Elastic constant C33, elastic constant C44 and Young's modulus of crystals of space group R-3m

This table covers 9 crystals of space group R-3m. Listed are elastic constant C33, elastic constant C44 and Young's modulus, calculated at the MACE-MPA-0 level with MACE.

```
crystal     C33 (GPa)  C44 (GPa)  Young's modulus (GPa)
V4MoN5         339.70        102                    225
Mg3ZnO4        313.36         74                    227
Al2RuB6        250.90         18                    137
Sc2Hf2InN5     241.86         22                    161
ZrVH4          214.55         43                    127
Co3PtSiS2      132.54         54                    106
LiMnS2          66.16         26                     68
Na5AuSb2        52.74          3                     21
Cs4TiSnI12      13.94          3                      8
```

The table shows a tendency for elastic constant C33 to be higher where Young's modulus is higher. Mg3ZnO4 and V4MoN5 do not fit this pattern. Young's modulus is higher for Mg3ZnO4 (227 GPa against 225 GPa), while its elastic constant C33 is lower (313.36 GPa against 339.70 GPa). Mg3ZnO4 has the highest Young's modulus, 227 GPa, and Cs4TiSnI12 the lowest, 8 GPa. Whether each of these crystals can actually be made is not settled by calculations of this kind. Some of them exist only on paper.